## Crystals that contain gallium: effective electron mass, effective hole mass and mean nearest-neighbour distance

The following table contains calculated values: the effective electron mass, effective hole mass and mean nearest-neighbour distance of 13 crystals that contain gallium, obtained with PBE in CP2K 2026.2.

<table>
<tr><th>crystal</th><th>electron mass (mₑ)</th><th>hole mass (mₑ)</th><th>mean nearest-neighbour distance (Å)</th></tr>
<tr><td>Ga4GeO8 (C2/m)</td><td>0.24</td><td>3.2</td><td>1.8846</td></tr>
<tr><td>Al2GaN3 (Cm)</td><td>0.28</td><td>0.6</td><td>1.9125</td></tr>
<tr><td>Al4GaIn2N7 (Imm2)</td><td>0.20</td><td>0.5</td><td>1.9485</td></tr>
<tr><td>ScGaN2 (P3m1)</td><td>0.21</td><td>2.5</td><td>2.0106</td></tr>
<tr><td>Sc2GaN3 (Cm)</td><td>0.72</td><td>0.5</td><td>2.0386</td></tr>
<tr><td>YGa2InN4 (P2/m)</td><td>0.15</td><td>0.7</td><td>2.1123</td></tr>
<tr><td>YSc3GaN5 (Cm)</td><td>0.30</td><td>0.6</td><td>2.1974</td></tr>
<tr><td>GaP (zinc blende)</td><td>0.10</td><td>0.2</td><td>2.3880</td></tr>
<tr><td>Ga4As3P (P3m1)</td><td>0.03</td><td>0.1</td><td>2.4537</td></tr>
<tr><td>Al5Ga3As7P (Cm)</td><td>0.08</td><td>0.2</td><td>2.4607</td></tr>
<tr><td>GaIn3P4 (P-43m)</td><td>0.05</td><td>0.1</td><td>2.4823</td></tr>
<tr><td>YGaP2 (P3m1)</td><td>0.10</td><td>1.6</td><td>2.4872</td></tr>
<tr><td>Al2GaSbAs2 (I-4m2)</td><td>0.06</td><td>0.1</td><td>2.5397</td></tr>
</table>

Of the crystals listed, Al2GaSbAs2 has the largest mean nearest-neighbour distance, 2.5397 Å, and Ga4GeO8 the smallest, 1.8846 Å. On the whole, the crystals with the larger effective electron mass are those with the smaller mean nearest-neighbour distance. Not every pair follows this pattern. For YSc3GaN5 the effective electron mass is 0.30 mₑ and for Al4GaIn2N7 it is 0.20 mₑ, so YSc3GaN5 has the larger effective electron mass, yet the mean nearest-neighbour distance of YSc3GaN5, 2.1974 Å, is larger than the 1.9485 Å of Al4GaIn2N7.